The following table holds calculated values. It gives the volume per atom, density of states near the Fermi level and formation energy for 16 crystals that contain titanium. The calculations used PBEsol in Quantum ESPRESSO. The column for mean atomic mass needs no calculation. It is taken from the chemical formula.

| crystal | volume per atom (Å³) | mean atomic mass (u) | DOS within 0.2 eV of the Fermi level (states/eV per atom) | formation energy (eV/atom) |
|---|---|---|---|---|
| Zr2TiNbN4 (P4/mmm) | 10.90 | 47.41 | 0.399 | -1.7327 |
| TiNi (P4/nmm) | 13.14 | 53.28 | 1.170 | -0.3110 |
| Ti2MoCN2 (Imm2) | 9.64 | 38.62 | 0.411 | -1.2201 |
| TiAl2Pd3 (P-3m1) | 14.52 | 70.18 | 0.375 | -0.8104 |
| TiZnPd2 (Heusler) | 14.43 | 81.52 | 0.769 | -0.6008 |
| TiTlCuN2 (P-4m2) | 16.03 | 68.76 | 0.208 | -0.3524 |
| Ti2NbCN2 (Immm) | 9.90 | 38.11 | 0.362 | -1.4552 |
| TiTaW2 (P4mm) | 16.13 | 149.12 | 1.130 | -0.0194 |
| TiP2 (P6/mmm) | 14.04 | 36.60 | 0.773 | -0.2051 |
| HfTiB2 (Pmc2_1) | 11.61 | 61.99 | 0.503 | -0.8172 |
| Ti2NbRu3 (P4/mmm) | 14.54 | 81.97 | 0.558 | -0.5706 |
| TiW2 (I4/mmm) | 15.58 | 138.52 | 0.938 | -0.0606 |
| ZrTi2MoN4 (P4/mmm) | 10.16 | 42.37 | 0.499 | -1.5040 |
| TiTa2Nb2N5 (P-6m2) | 10.42 | 66.56 | 0.309 | -1.4239 |
| TiNbPb2O6 (P4/mmm) | 12.64 | 65.12 | 0.243 | -2.2524 |
| TiZn2Ni (Heusler) | 12.89 | 59.33 | 0.506 | -0.2458 |

The largest volume per atom belongs to TiTaW2. The smallest volume per atom belongs to Ti2MoCN2. The table shows a tendency. The volume per atom mostly grows with the mean atomic mass.

Compare TiTa2Nb2N5 with TiP2. The mean atomic mass is higher for TiTa2Nb2N5 (66.56 u against 36.60 u). The volume per atom is smaller for TiTa2Nb2N5 (10.42 Å³ against 14.04 Å³). This runs against the tendency. Consider the 6 crystals that contain nitrogen. Their volume per atom has a mean of 11.18 Å³. The other crystals have a mean volume per atom of 13.95 Å³.